Computed distance to the site's neighbours, maximum gap near the Fermi level and maximum atomic spin moment of gold-doped crystals

Listed below are the distance to the site's neighbours, maximum gap near the Fermi level and maximum atomic spin moment of 11 gold-doped crystals. The values were calculated with VASP at the PBE level.

<table>
<tr><th>crystal</th><th>crystal structure</th><th>defect</th><th>mean distance to neighbours (Å)</th><th>max. gap near the Fermi level (eV)</th><th>max. spin moment of an atom (μB)</th></tr>
<tr><td>Cr2CdS4</td><td>spinel</td><td>Au-doped, cell of 28 atoms</td><td>2.4627</td><td>0.204</td><td>2.889</td></tr>
<tr><td>MgZn2O3</td><td>P3m1</td><td>Au-doped, cell of 36 atoms</td><td>2.2628</td><td>0.747</td><td>0.376</td></tr>
<tr><td>Zn2SiO4</td><td>I-42d</td><td>Au-doped, cell of 28 atoms</td><td>2.2530</td><td>1.461</td><td>0.453</td></tr>
<tr><td>Mg3ZnO4</td><td>P3m1</td><td>Au-doped, cell of 32 atoms</td><td>2.2419</td><td>1.014</td><td>0.349</td></tr>
<tr><td>MnNiCl4</td><td>Cmmm</td><td>Au-doped, cell of 24 atoms</td><td>2.6114</td><td>0.280</td><td>4.256</td></tr>
<tr><td>MgZnO2</td><td>P-4m2</td><td>Au-doped, +2% biaxial strain in the (001) plane, cell of 32 atoms</td><td>2.2844</td><td>0.909</td><td>0.329</td></tr>
<tr><td>MgZnGe2O6</td><td>R3</td><td>Au-doped, cell of 40 atoms</td><td>2.1851</td><td>0.927</td><td>0.491</td></tr>
<tr><td>CaCdF4</td><td>R-3m</td><td>Au-doped, cell of 24 atoms</td><td>2.4560</td><td>1.335</td><td>0.627</td></tr>
<tr><td>MgZnH4O4</td><td>–</td><td>Au-doped, sheet, cell of 40 atoms</td><td>2.3242</td><td>0.971</td><td>0.499</td></tr>
<tr><td>Mg4ZnO5</td><td>R-3m</td><td>Au-doped, cell of 40 atoms</td><td>2.2997</td><td>0.621</td><td>0.456</td></tr>
<tr><td>MgZn3O4</td><td>P3m1</td><td>Au-doped, cell of 32 atoms</td><td>2.2494</td><td>0.430</td><td>0.360</td></tr>
</table>

A broad positive correlation between maximum atomic spin moment and distance to the site's neighbours is observed, with a larger maximum atomic spin moment mostly going together with a larger distance to the site's neighbours. This tendency is not followed by Au-doped MgZnGe2O6 and Au-doped MgZnO2. Although the maximum atomic spin moment of Au-doped MgZnGe2O6 is larger (0.491 μB against 0.329 μB), its distance to the site's neighbours of 2.1851 Å is smaller than the 2.2844 Å of Au-doped MgZnO2. The mean distance to the site's neighbours is 2.2626 Å for the 8 members that contain oxygen and 2.5100 Å for the remainder of the set. With 2.6114 Å, the distance to the site's neighbours of Au-doped MnNiCl4 is the largest in the set. The smallest distance to the site's neighbours, 2.1851 Å, is calculated for Au-doped MgZnGe2O6.